We calculate the band gap, effective electron mass and mean nearest-neighbour distance of 7 crystals that contain beryllium with PBEsol, using VASP 6.6.1, and collect the results in the table below.

| crystal | structure | band gap (eV) | electron mass (mₑ) | mean nearest-neighbour distance (Å) |
|---|---|---|---|---|
| BePbS2 | P3m1 | 0.553 | 0.5 | 2.290 |
| BeCd2PbSe4 | Pmm2 | 0.684 | 0.2 | 2.467 |
| BeCd2HgS4 | Pmm2 | 0.889 | 0.1 | 2.318 |
| Zn3Be2O5 | Imm2 | 1.763 | 0.3 | 1.761 |
| Zn2BeSe2S | Imm2 | 2.002 | 0.2 | 2.293 |
| BeS | zinc blende | 2.914 | 0.4 | 2.096 |
| Be3B2O6 | P4_2/mnm | 7.411 | 0.9 | 1.541 |

BeCd2PbSe4 has the largest mean nearest-neighbour distance in the table, 2.467 Å, and Be3B2O6 has the smallest, 1.541 Å. As the effective electron mass rises, the mean nearest-neighbour distance tends to fall. The tendency breaks for BePbS2 and Zn3Be2O5. With 0.5 mₑ against 0.3 mₑ, the effective electron mass of BePbS2 is larger, yet its mean nearest-neighbour distance (2.290 Å) is larger than that of Zn3Be2O5 (1.761 Å).